# Films with (110) faces that contain oxygen: computed band gap and electron affinity

Below are the band gap and electron affinity of 9 films with (110) faces that contain oxygen. These were computed, not measured. We used r2SCAN as run in the unnamed plane-wave code.

| crystal | crystal structure | film | band gap (eV) | electron affinity (eV) |
|---|---|---|---|---|
| IrO2(110) | I4_1/amd | 5.5 Å | 0.3 | 5.46 |
| LuVO4(110) | I4_1/amd | 7.5 Å | 3.0 | 4.86 |
| Mg5Ni2O7(110) | – | 10 Å, Ni at the surface | 0.7 | 4.76 |
| SiO2(110) | C222_1 | 13.2 Å | 2.4 | 4.18 |
| Mg2As2O7(110) | C2/m | 10.4 Å | 4.3 | 3.71 |
| Ca2Ge3O8(110) | C2/m | 5.1 Å | 3.8 | 3.44 |
| HfSiO4(110) | I4_1/amd | 7.0 Å | 4.9 | 3.31 |
| YPO4(110) | I4_1/amd | 4.9 Å | 5.1 | 2.56 |
| ThSiO4(110) | – | 13 Å, O at the surface | 4.8 | 2.49 |

We saw a tendency in the table. Where the band gap was larger, the electron affinity was mostly smaller. LuVO4(110) went against this. Its band gap was larger than that of Mg5Ni2O7(110) (3.0 eV against 0.7 eV). Yet its electron affinity was larger: 4.86 eV against 4.76 eV. The largest electron affinity belonged to IrO2(110). It came to 5.46 eV. The smallest belonged to ThSiO4(110), at 2.49 eV.